Calculated net spin moments per atom of crystals that contain vanadium

For 16 crystals that contain vanadium, the table gives the net spin moments per atom. The calculations used r2SCAN+rVV10 as implemented in VASP 6.6.1. We took the structures from earlier relaxations with PBE+D3(BJ). Mean atomic masses are taken from the formulas, not from the calculations.

```
crystal	net moment per atom (μB)	mean atomic mass (u)
VSn2Se3S3 (Cm)	0.11	69.05
VW3SeS7 (P3m1)	0.08	75.49
VReSe2S2 (P-6m2)	0.23	76.54
VGaTe4 (P-6m2)	0.23	105.18
VSnSeS3 (P3m1)	0.18	57.47
VSbSe4 (P3m1)	0.19	81.43
V2CO2 (I-4m2)	0.36	29.18
VAgP2Se6 (C2)	0.20	69.46
VCl2 (C2/m)	0.00	40.61
VMo3S8 (P-6m2)	0.08	49.61
VReSe4 (P-6m2)	0.24	92.17
VCl3 (R-3)	0.50	39.32
VPtSe2S2 (C2/m)	0.21	78.01
VWSe2S2 (P-6m2)	0.16	76.14
TaVSe2S2 (P3m1)	0.14	75.66
VWMo2Se8 (P-6m2)	0.08	88.20
```

At 0.50 μB, the net spin moment per atom of VCl3 is the largest in the set. The net spin moment per atom of VCl2 is the smallest, at 0.00 μB. Across the table, the net spin moment per atom does not predict the mean atomic mass in any clear way.

Whether every crystal here can be made is not shown by calculations of this kind. Some of them exist only on paper.